# Results for point defects in crystals that contain indium: change in volume per atom and distance to the site's neighbours

The following table holds calculated values of the change in volume per atom and distance to the site's neighbours for 16 point defects in crystals that contain indium. The calculations were done with r2SCAN in VASP.

```
crystal	crystal structure	defect	change in volume (%)	mean distance to neighbours (Å)
AlIn3Cu4O8	P2/m	25% Zn	1.9	1.937
Al3InB2N6	P1	16.7% O	1.6	1.637
In4As3P	Amm2	8.33% Sn	1.5	2.756
ScInSi2O7	C2	Cd-doped, cell of 44 atoms	0.9	2.325
GaIn3Br3	Pm-3m	Sn-doped, cell of 28 atoms	0.8	3.066
In3SbP2	C222	12.5% Si	0.5	2.574
AlIn2P3	P3m1	Hf-doped, cell of 24 atoms	0.0	2.496
Al3In2AsP4	R3m	Sn-doped, cell of 40 atoms	-0.1	2.535
InB2As2P	P3m1	C-doped, cell of 24 atoms	-0.1	2.162
AlIn2N3	Cm	16.7% Si	-0.1	1.820
In2AsP	R-3m	25% Si	-0.2	2.845
Al4In3As7	R3m	P-doped, cell of 42 atoms	-0.5	2.432
AlGa2In2P5	R3m	Ru-doped, cell of 30 atoms	-0.6	2.291
Ga3In2Sb5	R3m	Ge-doped, cell of 30 atoms	-0.6	2.699
AlIn2SbAs2	P3m1	12.5% Cd	-0.7	2.660
MgAlInO4	Imma	Si-doped, cell of 28 atoms	-3.4	1.817
```

In this table, the distance to the site's neighbours does not follow the change in volume per atom in any clear way. For the 9 crystals that contain aluminium, the mean distance to the site's neighbours is 2.181 Å. For the remaining ones, it is 2.632 Å.